**Calculated lattice parameter a and maximum zone-centre phonon frequency without LO shift for crystals of space group P-4m2 that contain phosphorus**

The lattice parameter a and maximum zone-centre phonon frequency without LO shift in this table come from GFN1-xTB calculations in tblite and cover 15 crystals of space group P-4m2 that contain phosphorus.

```
crystal	a (Å)	max. phonon at Γ, no LO shift (cm⁻¹)
In6AsP5	4.23	354.22
Ga4AsP3	4.02	335.82
Al3AsP2	3.93	424.58
Ga2AsP	4.04	297.13
InB3P4	3.39	706.57
AlInP2	4.08	367.76
Al6AsP5	3.93	425.77
In4SbAsP2	4.33	332.98
AlGa2SbP4	3.97	385.49
Al2GaInP4	4.01	398.88
GaIn3P4	4.15	360.03
In6SbAs2P3	4.31	337.55
In4AsP3	4.24	348.96
B2AsP	3.29	742.94
In3AsP2	4.24	349.30
```

Maximum zone-centre phonon frequency without LO shift ranges from 297.13 cm⁻¹ for Ga2AsP up to 742.94 cm⁻¹ for B2AsP. On the whole, maximum zone-centre phonon frequency without LO shift falls as lattice parameter a rises in this table, with some exceptions. In3AsP2 does not fit the trend. Compared with Ga2AsP, its lattice parameter a is larger (4.24 Å against 4.04 Å), while its maximum zone-centre phonon frequency without LO shift is higher (349.30 cm⁻¹ against 297.13 cm⁻¹).